The table lists the calculated formation energy and mean nearest-neighbour distance of 7 crystals of space group Amm2, obtained with PET-OMat-S in UPET.

| crystal | formation energy (eV/atom) | mean nearest-neighbour distance (Å) |
|---|---|---|
| Ga3Pt3BC | 0.33 | 2.2043 |
| V2Co4SiGe3 | -0.08 | 2.3434 |
| HfVSi4 | -0.40 | 2.5151 |
| Mn5FeGe2 | -0.09 | 2.5258 |
| TiNbGe4 | -0.31 | 2.6570 |
| Ba3Mg2Hf3Bi10 | -0.21 | 3.1048 |
| LaScSb4 | -0.66 | 3.1357 |

The mean nearest-neighbour distance ranges from 2.2043 Å for Ga3Pt3BC to 3.1357 Å for LaScSb4. As a tendency, a smaller mean nearest-neighbour distance is found together with a higher formation energy. Ba3Mg2Hf3Bi10 runs against this tendency: its formation energy is higher than that of HfVSi4 (-0.21 eV/atom vs. -0.40 eV/atom), but its mean nearest-neighbour distance is larger (3.1048 Å vs. 2.5151 Å).